**Volume per atom, refractive index at 589 nm and density of selected crystals of space group I4/mmm that contain oxygen**

The volume per atom, refractive index at 589 nm and density of 11 crystals of space group I4/mmm that contain oxygen were calculated with r2SCAN, using VASP, and are collected in the table.

| crystal | volume per atom (Å³) | refractive index at 589 nm | density (g/cm³) |
|---|---|---|---|
| PdPb3O4 | 16.061 | 3.939 | 10.24 |
| Ta2PbBi2O9 | 13.585 | 2.574 | 9.88 |
| BaTa2Bi2O9 | 13.754 | 2.475 | 9.15 |
| BaPdPb2O4 | 16.798 | 3.348 | 8.92 |
| CaTa2Bi2O9 | 13.319 | 2.442 | 8.58 |
| Ti3Bi4O12 | 12.567 | 2.805 | 8.15 |
| Ba2PdPbO4 | 17.526 | 3.618 | 7.73 |
| Ba3PdO4 | 18.127 | 2.442 | 6.67 |
| Ba2SnO4 | 16.474 | 2.050 | 6.59 |
| Ba3In2O6 | 17.421 | 2.375 | 6.39 |
| Ca2GeO4 | 11.714 | 1.943 | 4.39 |

At 3.939, the refractive index at 589 nm of PdPb3O4 is the highest in the table. That of Ca2GeO4, 1.943, is the lowest. Where the refractive index at 589 nm is higher, the density is mostly higher too. Ba2PdPbO4 and BaTa2Bi2O9 go against this: Ba2PdPbO4 has the higher refractive index at 589 nm (3.618 against 2.475), yet its density is lower (7.73 g/cm³ against 9.15 g/cm³).